**Calculated volume per atom and minimum optical phonon frequency of crystals that contain selenium**

The table lists the volume per atom and minimum optical phonon frequency of 16 crystals that contain selenium, as calculated with PET-MAD-S 1.6+D3(BJ) in UPET 0.3.1.

| crystal | volume per atom (Å³) | min. optical phonon at Γ (cm⁻¹) |
|---|---|---|
| Sn4Se5S3 (P3m1) | 24.843 | 68 |
| Sn4SeS7 (Pm) | 23.301 | 68 |
| In2Cu2SeS3 (C2) | 21.622 | 59 |
| ZrSn3Se8 (P-3m1) | 26.022 | 58 |
| Mg6Te4SeS (C222) | 29.797 | 52 |
| MgZn4Se4S (Imm2) | 22.343 | 51 |
| Mo5Te2Se8 (Cm) | 21.728 | 46 |
| CdCu2SiSe4 (I-42m) | 22.008 | 43 |
| BiSb3Te3Se3 (Pm) | 30.536 | 42 |
| In4Te2SeS (Cm) | 31.423 | 36 |
| Mo4Te2Se3S3 (Pm) | 20.689 | 26 |
| InSe (P6_3/mmc) | 29.436 | 18 |
| W2Mo2Se3S5 (P3m1) | 18.856 | 15 |
| W3MoTe4Se4 (Pmm2) | 23.385 | 13 |
| Ga8Te2Se5S (P3m1) | 25.412 | 13 |
| SrLi4Se2F2 (P4/mmm) | 21.294 | -61 |

In this table, volume per atom and minimum optical phonon frequency do not appear to be related in any clear way. Averaged over the 3 crystals that contain tin, the minimum optical phonon frequency is 65 cm⁻¹. For the remaining crystals, the average is 27 cm⁻¹. The volume per atom of In2Cu2SeS3, 21.622 Å³, is close to that of SrLi4Se2F2, 21.294 Å³. The minimum optical phonon frequency, however, is 59 cm⁻¹ for In2Cu2SeS3 and -61 cm⁻¹ for SrLi4Se2F2. The phonon frequencies are tabulated with imaginary ones written as negative. Any negative value thus shows that this form of the structure is not stable.